## Values of shear modulus, formation energy and lattice parameter a in a set of crystals of space group Pnnm

The table lists the shear modulus, formation energy and lattice parameter a of 11 crystals of space group Pnnm, calculated with PET-MAD-S 1.6 in UPET 0.3.1.

```
crystal   shear modulus (GPa)  formation energy (eV/atom)  a (Å)
Mg3Al2S6                26.38                       -1.50  6.054
RuSb2                   83.51                       -0.28  5.997
AlS                     22.14                       -0.99  5.462
OsAs2                  134.05                       -0.29  5.434
CuAuSn2                 23.55                       -0.06  5.258
ZrMoN2                 154.07                       -1.09  5.153
RuP2                   122.05                       -0.69  5.123
CuIrGe2                 70.76                       -0.19  5.111
NbMoN2                 190.37                       -0.87  4.996
TaMoN2                 175.45                       -0.84  4.961
VMoN2                  193.78                       -0.86  4.868
```

In most cases, the larger the lattice parameter a, the lower the shear modulus. Exceptions exist. One is RuSb2, whose lattice parameter a of 5.997 Å is larger than the 5.258 Å of CuAuSn2, while its shear modulus of 83.51 GPa is higher than the 23.55 GPa of CuAuSn2. AlS and OsAs2 nearly match in lattice parameter a (5.462 Å, 5.434 Å) but not in shear modulus (22.14 GPa, 134.05 GPa). Grouping the crystals by whether they contain molybdenum gives a mean shear modulus of 178.42 GPa for the 4 that do and 68.92 GPa for the others.